Calculations with MACE-MPA-0 in MACE provided the formation energy, mean nearest-neighbour distance and density of the 9 crystals of three elements listed here. The mean atomic mass is not a calculated result but follows directly from the formula.

| crystal | structure | mean atomic mass (u) | formation energy (eV/atom) | mean nearest-neighbour distance (Å) | density (g/cm³) |
|---|---|---|---|---|---|
| Na2ICl | R-3m | 52 | −1.626 | 3.0199 | 2.98 |
| ZrHf3S8 | P-4m2 | 74 | −1.301 | 2.5275 | 5.91 |
| FeTeSe | Pmn2_1 | 87 | −0.244 | 2.4180 | 7.78 |
| In2FeS4 | spinel | 59 | −0.453 | 2.4162 | 4.53 |
| SrSnN2 | P4/nmm | 59 | −0.299 | 2.1905 | 5.75 |
| Zr3GeO8 | Pmmm | 40 | −2.875 | 2.1442 | 6.00 |
| ZnHgO2 | P3m1 | 74 | −0.878 | 2.0630 | 8.17 |
| Li2SiO3 | Cmc2_1 | 15 | −2.671 | 1.7408 | 2.43 |
| B2PN | R3m | 17 | −0.316 | 1.6849 | 3.08 |

The density ranges from 2.43 g/cm³ for Li2SiO3 to 8.17 g/cm³ for ZnHgO2. Crystals with a higher density mostly have a higher mean atomic mass as well. Zr3GeO8 does not follow this tendency: its density is higher than that of In2FeS4 (6.00 g/cm³ compared with 4.53 g/cm³), yet its mean atomic mass is lower (40 u compared with 59 u). The lower density of In2FeS4 comes from its volume per atom of 21.66 Å³, compared with 10.93 Å³ for Zr3GeO8. This outweighs its heavier atoms. With nearly equal density, 5.91 g/cm³ for ZrHf3S8 and 6.00 g/cm³ for Zr3GeO8, the two crystals still differ clearly in mean atomic mass, 74 u compared with 40 u.